For 15 crystals of space group P4/mmm, the densities of states near the Fermi level were calculated with PBE, using FLEUR, and are listed in the table. The crystal structures had been relaxed with PBEsol before these calculations. Unlike the other columns, the mean atomic mass is taken from the formula, not calculated. Whether every crystal here can be made is beyond what these calculations show. Some of them exist only on paper.

| crystal | mean atomic mass (u) | DOS within 0.2 eV of the Fermi level (states/eV per atom) |
|---|---|---|
| Ga3Co2Ir | 87 | 0.404 |
| ZnAl3Ni4 | 48 | 0.477 |
| FeNi6Pt | 75 | 1.202 |
| HfTiN2 | 64 | 0.403 |
| NaTi2SbC | 50 | 0.816 |
| CdSnS2 | 74 | 0.180 |
| Ti2Ta2NbNi5 | 84 | 1.034 |
| Zr2NiPt | 109 | 1.109 |
| ZrZn2Ga | 73 | 0.311 |
| HfTa3C4 | 96 | 0.307 |
| TiTaNb2N4 | 59 | 0.451 |
| Al4Cu3Pt | 62 | 0.261 |
| TaAlC2 | 58 | 0.218 |
| NiCu5 | 63 | 0.462 |
| CoNiSi2 | 43 | 0.526 |

The density of states near the Fermi level does not follow the mean atomic mass in any clear way across this set. The highest density of states near the Fermi level in the table belongs to FeNi6Pt, at 1.202 states/eV per atom, and the lowest to CdSnS2, at 0.180 states/eV per atom.